Calculated densities of states near the Fermi level of crystals of space group I4/mmm

Calculations with PBE in CP2K 2026.2 supply the densities of states near the Fermi level of the 9 crystals of space group I4/mmm gathered in the following table. Prior to the calculations, PBEsol was used to relax the crystal structures. The mean atomic mass is given by the chemical formula alone and was not calculated.

```
crystal	mean atomic mass (u)	DOS within 0.2 eV of the Fermi level (states/eV per atom)
Hf4TaC5	95.50	0.2
Nb2Mo	93.92	0.8
CeNi2Si2	62.74	1.4
Zr4TaC5	60.59	0.2
Fe4CoNi3	57.30	0.8
Nb2Cr2C3	46.55	0.9
CaCu2Si2	44.67	0.3
Ti4TaC5	43.25	0.2
Ti2MoN3	38.95	0.5
```

For Hf4TaC5 and Nb2Mo, the mean atomic mass is close (95.50 u and 93.92 u), whereas the density of states near the Fermi level is not (0.2 states/eV per atom and 0.8 states/eV per atom). Within this set, knowing the mean atomic mass gives no clear indication of the density of states near the Fermi level. For the 3 crystals that contain tantalum, the density of states near the Fermi level averages 0.2 states/eV per atom, whereas the other crystals average 0.8 states/eV per atom.